# Table of maximum gap near the Fermi level and maximum atomic spin moment for point defects in crystals that contain sulfur

The table gives calculated values for 10 point defects in crystals that contain sulfur. It shows the maximum gap near the Fermi level and maximum atomic spin moment. We used PBEsol in GPAW 26.7.0 for all of them. The relaxation of the structures was done beforehand, with r2SCAN.

| crystal | crystal structure | defect | max. gap near the Fermi level (eV) | max. spin moment of an atom (μB) |
|---|---|---|---|---|
| CuInS2 | I-42d | W-doped, cell of 40 atoms | 0.3 | 0.591 |
| ZnCd5Te5S | P3m1 | Cd vacancy (site 4 of 5), cell of 35 atoms | 0.8 | 0.002 |
| CdS | zinc blende | Fe-doped, cell of 32 atoms | 0.8 | 3.207 |
| NbS2I2 | – | 8.33% Te, sheet | 1.0 | 0.285 |
| SnS2 | Fd-3m | 6.25% Mg | 1.0 | 0.170 |
| MgSc2S4 | spinel | Ti-doped, cell of 28 atoms | 1.0 | 0.577 |
| TiSnS4 | I-4 | In-doped, cell of 30 atoms | 1.0 | 0.085 |
| BeAg2SiS4 | I-4 | Sb-doped, cell of 40 atoms | 1.0 | 0.098 |
| Mg2SeS | R3m | Mg vacancy (next to 3 S and 1 Se), cell of 31 atoms | 2.3 | 0.304 |
| NaLi3S2 | Fd-3m | O interstitial, cell of 25 atoms | 2.7 | 0.259 |

In the table, the maximum atomic spin moment ranges from 0.002 μB for the Cd vacancy in ZnCd5Te5S to 3.207 μB for Fe-doped CdS. So Fe-doped CdS has the largest maximum atomic spin moment and the Cd vacancy in ZnCd5Te5S the smallest maximum atomic spin moment. There is no clear trend between maximum atomic spin moment and maximum gap near the Fermi level in this set of crystals.